Crystals that contain molybdenum: densities of states near the Fermi level

I used PySCF 2.15.1 with PBEsol to calculate the densities of states near the Fermi level of 10 crystals that contain molybdenum, and the table lists the results. The crystal structures were relaxed beforehand with a different method, r2SCAN. The mean atomic mass follows directly from the formula and does not depend on the calculations.

```
crystal	structure	DOS within 0.2 eV of the Fermi level (states/eV per atom)	mean atomic mass (u)
MoC	WC type	0.214	53.98
WMoO6	P4/mmm	0.220	46.97
AlMoB	Cmcm	0.233	44.58
MoN	P6_3/mmc	0.384	54.98
NbMo3	Cmmm	0.500	95.19
MoN	WC type	0.535	54.98
W2Mo5	C2/m	0.565	121.06
MoSiAs	P4/nmm	0.581	66.32
NbMo	Cmm2	0.653	94.43
Al4Ir2Ru2Mo	P3m1	0.725	87.83
```

Among these crystals, the density of states near the Fermi level reaches its maximum of 0.725 states/eV per atom for Al4Ir2Ru2Mo and its minimum of 0.214 states/eV per atom for MoC. Where one crystal has a higher mean atomic mass than another, its density of states near the Fermi level is in most cases higher too. NbMo3 does not fit this tendency: its mean atomic mass is higher than that of MoSiAs (95.19 u against 66.32 u), yet its density of states near the Fermi level is lower (0.500 states/eV per atom against 0.581 states/eV per atom).